**Band gap, mean nearest-neighbour distance and ionisation energy of films that contain tellurium from calculation**

For 11 films that contain tellurium, the band gap, mean nearest-neighbour distance and ionisation energy listed here were calculated with PBEsol, using Quantum ESPRESSO.

| crystal | crystal structure | film | band gap (eV) | mean nearest-neighbour distance (Å) | ionisation energy (eV) |
|---|---|---|---|---|---|
| MgZnTe2(11-20) | R3m | 4.4 Å | 2.6 | 2.61 | 5.7 |
| ZnTe(11-20) | wurtzite | 6.4 Å | 1.9 | 2.58 | 5.5 |
| MgCd4Te2Se3(11-20) | R3m | 6.6 Å | 1.6 | 2.62 | 5.5 |
| CdTe(110) | zinc blende | 6.9 Å | 1.5 | 2.78 | 5.2 |
| Cd5Te4Se(100) | I-4m2 | 6.8 Å | 1.3 | 2.73 | 5.3 |
| Cd3Hg2Te5(100) | I-4m2 | 6.9 Å | 1.0 | 2.78 | 5.0 |
| CdHgTeS(11-20) | P3m1 | 8.7 Å | 1.0 | 2.56 | 5.5 |
| CdHgTeSe(11-20) | P3m1 | 8.9 Å | 1.0 | 2.65 | 5.4 |
| Cd2TeSe(100) | P4/nmm | 8.3 Å | 0.8 | 2.63 | 4.7 |
| InCuTe2(110) | I-42d | 8.7 Å | 0.8 | 2.58 | 4.7 |
| Pb2TeS(010) | C2/m | 17.6 Å | 0.7 | 2.86 | 4.7 |

Crystals with a larger band gap mostly have a higher ionisation energy as well. An exception appears with CdTe(110) and CdHgTeS(11-20). Although CdTe(110) has the larger band gap (1.5 eV against 1.0 eV), its ionisation energy of 5.2 eV is lower than the 5.5 eV of CdHgTeS(11-20).